So what we're looking at is defect formation energy, maximum shift of a host atom and outward shift of the neighbours for 8 cadmium vacancies in crystals that contain sulfur, all calculated with PET-OMAD-S in UPET 0.3.1.

| crystal | crystal structure | defect | defect formation energy (eV) | max. shift of a host atom (Å) | mean outward shift of neighbours (Å) |
|---|---|---|---|---|---|
| Zn5Cd5Te8S2 | Cm | Cd vacancy (site 4 of 5), cell of 39 atoms | 1.90 | 0.3 | -0.269 |
| Zn4Cd4Te7S | Cm | Cd vacancy (site 3 of 4), cell of 31 atoms | 2.00 | 0.4 | -0.256 |
| Cd5HgTe3S3 | Pm | Cd vacancy (site 2 of 5), cell of 23 atoms | 2.22 | 1.3 | -0.340 |
| Zn2Cd2SeS3 | P3m1 | Cd vacancy (next to 1 S and 3 Se), cell of 31 atoms | 2.63 | 0.3 | -0.280 |
| Cd3TeSeS | P3m1 | Cd vacancy (next to 3 S and 1 Se), cell of 23 atoms | 3.08 | 0.3 | -0.089 |
| Cd2SeS | P3m1 | Cd vacancy (next to 3 S and 1 Se), cell of 35 atoms | 3.52 | 0.2 | -0.138 |
| CdZnS2 | R3m | Cd vacancy (site 2 of 2), cell of 31 atoms | 3.57 | 0.3 | -0.203 |
| MgCdSeS | Pmm2 | Cd vacancy, cell of 31 atoms | 3.62 | 0.9 | -0.376 |

The maximum shift of a host atom spans from 0.2 Å for the Cd vacancy in Cd2SeS up to 1.3 Å for the Cd vacancy in Cd5HgTe3S3. There's a tendency here in the other direction. Where the maximum shift of a host atom is larger, the outward shift of the neighbours is usually smaller. If you compare the Cd vacancy in Zn4Cd4Te7S with the Cd vacancy in Zn2Cd2SeS3, it goes against the trend. The Cd vacancy in Zn4Cd4Te7S has the larger maximum shift of a host atom (0.4 Å against 0.3 Å), and still its outward shift of the neighbours (-0.256 Å) is larger than that of the Cd vacancy in Zn2Cd2SeS3 (-0.280 Å). Take the 4 crystals that contain zinc. Their mean maximum shift of a host atom is 0.3 Å. For the remaining crystals it's 0.7 Å. So the defects are taken as neutral, and each energy refers to atoms being exchanged with the pure elements.